### Table of band gap and density: crystals that contain sulfur

The band gap and density below were calculated for 19 crystals that contain sulfur with r2SCAN, using the unnamed code.

\begin{tabular}{lrr}
\hline
crystal & band gap (eV) & density (g/cm³) \\
\hline
Ge3S (Cu3Au type) & 0.0 & 5.5 \\
WS2 (P4\_2/nmc) & 0.0 & 7.9 \\
Pb2S (antifluorite) & 0.0 & 8.2 \\
RbZn4S3 (P4/mmm) & 0.0 & 4.0 \\
Cd2S (P6/mmm) & 0.0 & 6.2 \\
HgS3 (P4/mmm) & 0.0 & 6.7 \\
CdS (P4/mmm) & 0.0 & 6.2 \\
CuInS2 (chalcopyrite) & 0.4 & 4.8 \\
CaPb3S4 (Pm-3m) & 0.7 & 6.3 \\
ZnS (NiAs type) & 0.8 & 4.9 \\
GeS (Cmcm) & 0.9 & 4.2 \\
Cd3HgS4 (I-42m) & 1.1 & 5.4 \\
MoS2 (P6\_3/mmc) & 1.2 & 4.7 \\
SnSeS (P3m1) & 1.3 & 4.9 \\
MnS (R-3m) & 1.7 & 4.2 \\
PbS (P6\_3/mmc) & 1.7 & 6.1 \\
BaMg3S4 (Pm-3m) & 1.8 & 3.1 \\
KTlS2O8 (R32) & 2.7 & 4.3 \\
CaS (rock salt) & 2.8 & 2.6 \\
\hline
\end{tabular}

- The density of Cd2S (6.2 g/cm³) is close to that of PbS (6.1 g/cm³). Their band gaps, 0.0 eV and 1.7 eV, are not.
- A higher density tends to go with a smaller band gap.
- PbS and RbZn4S3 break the pattern. The density of PbS is higher (6.1 g/cm³ against 4.0 g/cm³), but its band gap is larger (1.7 eV against 0.0 eV).